**Crystals that contain cadmium: band gap and bulk modulus**

This log entry collects the band gap and bulk modulus of 16 crystals that contain cadmium, calculated at the rVV10 level in the unnamed code.

| crystal | band gap (eV) | bulk modulus (GPa) |
|---|---|---|
| CdI2 (P3m1) | 1.99 | 20.5 |
| CdI2 (CdI2 type) | 2.01 | 20.6 |
| CdGe2Br6 (P-3m1) | 2.06 | 21.6 |
| CdGe2Cl6 (P-3m1) | 2.47 | 23.2 |
| Cd2AsPSe6 (R3) | 0.75 | 30.4 |
| CdSb4Te7 (P-3m1) | 0.00 | 37.7 |
| CdTe (rock salt) | 0.00 | 47.6 |
| SrCdPF (P4/nmm) | 1.11 | 54.6 |
| CaCdPF (P4/nmm) | 1.06 | 59.0 |
| CdPbS2 (P4/mmm) | 0.00 | 59.8 |
| CdSnS2 (P4/mmm) | 0.00 | 61.2 |
| Cd2SeS (P4/mmm) | 0.00 | 66.6 |
| CdGeS2 (P4/mmm) | 0.00 | 67.6 |
| ZnCdC2N4 (P-3m1) | 2.07 | 99.6 |
| ZnCdC2N4 (R-3m) | 2.08 | 99.6 |
| La2MnCdO6 (R-3) | 1.89 | 136.9 |

Plotted against each other, band gap and bulk modulus scatter without a clear trend in this set. Similar band gap does not mean similar bulk modulus here. CdGe2Br6 (2.06 eV) and ZnCdC2N4 (P-3m1) (2.07 eV) reach 21.6 GPa and 99.6 GPa respectively. The 4 crystals that contain sulfur have a mean band gap of 0.00 eV, against 1.46 eV for the rest.